### Table of maximum atomic spin moment and defect formation energy for point defects in crystals that contain oxygen

Below are 8 point defects in crystals that contain oxygen with their maximum atomic spin moment and defect formation energy. The values come from PBE calculations in VASP.

| crystal | crystal structure | defect | max. spin moment of an atom (μB) | defect formation energy (eV) |
|---|---|---|---|---|
| MnIn2FeO6 | P-6m2 | O vacancy (next to 3 Fe), cell of 29 atoms | 3.56 | 2.77 |
| V2AlO4 | I4_1/amd | Al-on-V antisite, cell of 28 atoms | 2.25 | -1.41 |
| NiAgO2 | R-3m | Ag vacancy, cell of 27 atoms | 1.05 | 0.33 |
| AlInO3 | C2/m | Al vacancy, cell of 29 atoms | 0.59 | 12.02 |
| GeSn3O8 | Cmmm | Sn vacancy (site 2 of 2), cell of 23 atoms | 0.46 | 11.02 |
| Zn5Cd2O7 | R3m | Zn vacancy (site 3 of 5), cell of 41 atoms | 0.30 | 5.21 |
| LiCoO2 | R-3m | Li vacancy, cell of 27 atoms | 0.12 | 2.79 |
| Mg2TiO4 | spinel | Ti vacancy, cell of 27 atoms | 0.01 | 15.71 |

Crystals with a larger maximum atomic spin moment mostly have a lower defect formation energy. The Al vacancy in AlInO3 and the Li vacancy in LiCoO2 go against this: the Al vacancy in AlInO3 has the larger maximum atomic spin moment (0.59 μB against 0.12 μB), yet its defect formation energy is higher (12.02 eV against 2.79 eV). Of all the entries, the O vacancy in MnIn2FeO6 has the largest maximum atomic spin moment, at 3.56 μB. The smallest is that of the Ti vacancy in Mg2TiO4, at 0.01 μB. Energies are given for neutral defects, taking the pure elements as the source and sink of atoms.